# Density, effective electron mass and band gap of crystals that contain thallium

For 7 crystals that contain thallium, we calculated the density, effective electron mass and band gap with rSCAN, running VASP 6.6.1. Here is what came out. The mean atomic mass in the table follows from the formula alone, so no calculation was needed for it.

```
crystal                    mean atomic mass (u)  density (g/cm³)  electron mass (mₑ)  band gap (eV)
Tl3AsO3 (R3m)                            105.15              8.3               0.628          1.489
Tl3AsS3 (R3m)                            112.03              6.7               0.430          1.319
Tl2CO3 (P6_3/mcm)                         78.13              7.8               0.365          0.860
Tl3AsSe3 (R3m)                           132.14              7.3               0.343          0.983
NaTlCl3 (Fm-3m)                           66.74              3.3               0.287          1.092
LiTlCl3 (Fm-3m)                           63.53              3.1               0.285          1.083
TlPbI3 (cubic perovskite)                158.46              5.4               0.170          1.583
```

The effective electron mass is largest for Tl3AsO3 and smallest for TlPbI3, with values of 0.628 mₑ and 0.170 mₑ. Where the density is higher, the effective electron mass is usually larger too. The trend does not hold for Tl2CO3 compared with Tl3AsS3. With 7.8 g/cm³ against 6.7 g/cm³, Tl2CO3 has the higher density, but its effective electron mass of 0.365 mₑ is smaller than that of Tl3AsS3, which is 0.430 mₑ. For Tl3AsO3 0.628 mₑ, Tl3AsS3 0.430 mₑ, Tl3AsSe3 0.343 mₑ, with one element swapped for the next one down the group, the effective electron mass decreases step by step.